### Results: effective electron mass and volume per atom of crystals that contain titanium

This page collects the effective electron mass and volume per atom of 10 crystals that contain titanium, as calculated with r2SCAN in VASP.

| crystal | structure | electron mass (mₑ) | volume per atom (Å³) |
|---|---|---|---|
| TiPdGe | half-Heusler | 1.179 | 17.300 |
| ZrTi2Pb3O9 | Cmmm | 0.754 | 13.009 |
| ZrHf2TiO8 | P2 | 0.988 | 13.364 |
| TiGeO4 | P312 | 1.922 | 21.119 |
| TiS2 | I-42d | 1.204 | 25.834 |
| Hf3TiO8 | P-4m2 | 1.417 | 10.669 |
| Ti2SnO6 | C2 | 1.868 | 17.727 |
| TiO2 | P6_3/mmc | 1.034 | 24.349 |
| Sr2Ti3PbO9 | P4/mmm | 0.658 | 12.067 |
| Hf4Ti2SiGeO16 | P-4m2 | 1.761 | 11.579 |

The table shows no clear relationship between the effective electron mass and the volume per atom.